# Calculated density and volume per atom across crystals of space group I4/mmm that contain silicon

For 19 crystals of space group I4/mmm that contain silicon, we calculate the density and volume per atom with PBE, running the calculations in VASP, and collect the results in the table below. One column, the mean atomic mass, stands apart: the formula determines it, not the calculations.

| crystal | density (g/cm³) | mean atomic mass (u) | volume per atom (Å³) |
|---|---|---|---|
| Hf3WSi2 | 8.5 | 129 | 25.2 |
| SiGe5 | 4.6 | 65 | 23.5 |
| Hf3Si2F | 8.2 | 102 | 20.5 |
| Si3Sb | 4.5 | 52 | 18.8 |
| SiGe3 | 5.5 | 61 | 18.5 |
| HgSi4 | 5.6 | 63 | 18.4 |
| Si6Ge | 3.3 | 34 | 17.5 |
| Si4B | 2.5 | 25 | 16.6 |
| Si2As | 4.4 | 44 | 16.4 |
| Al2Si | 2.8 | 27 | 16.0 |
| HfSi3 | 6.9 | 66 | 15.8 |
| Si4O | 2.9 | 26 | 14.9 |
| AlSi3 | 3.1 | 28 | 14.9 |
| Sc2SiF2 | 3.6 | 31 | 14.4 |
| HfNb2Si2O2 | 7.5 | 65 | 14.3 |
| Si2NF2 | 2.9 | 22 | 12.6 |
| CoSi2 | 5.3 | 38 | 12.0 |
| HfSi2B4 | 5.8 | 40 | 11.3 |
| Si3C2 | 3.2 | 22 | 11.2 |

The highest density belongs to Hf3WSi2 (8.5 g/cm³) and the lowest to Si4B (2.5 g/cm³). Crystals with a higher mean atomic mass mostly have a higher density as well. Compare SiGe5 with HfSi2B4. The mean atomic mass is higher for SiGe5, 65 u against 40 u, and still the density of SiGe5 is lower: 4.6 g/cm³ against 5.8 g/cm³. Extra space outweighs the extra mass. Each atom of SiGe5 takes up 23.5 Å³, each atom of HfSi2B4 only 11.3 Å³, so SiGe5 ends up less dense despite its heavier atoms, because density is mean atomic mass over volume per atom. A further counterexample comes from Al2Si and Si3C2. Al2Si carries the higher mean atomic mass (27 u against 22 u), and still its density comes out lower, at 2.8 g/cm³ compared with 3.2 g/cm³ for Si3C2. Although its atoms are heavier, Al2Si is less dense than Si3C2. Density equals mean atomic mass over volume per atom, and each atom of Al2Si occupies 16.0 Å³, compared with 11.2 Å³ in Si3C2. That extra room explains the difference.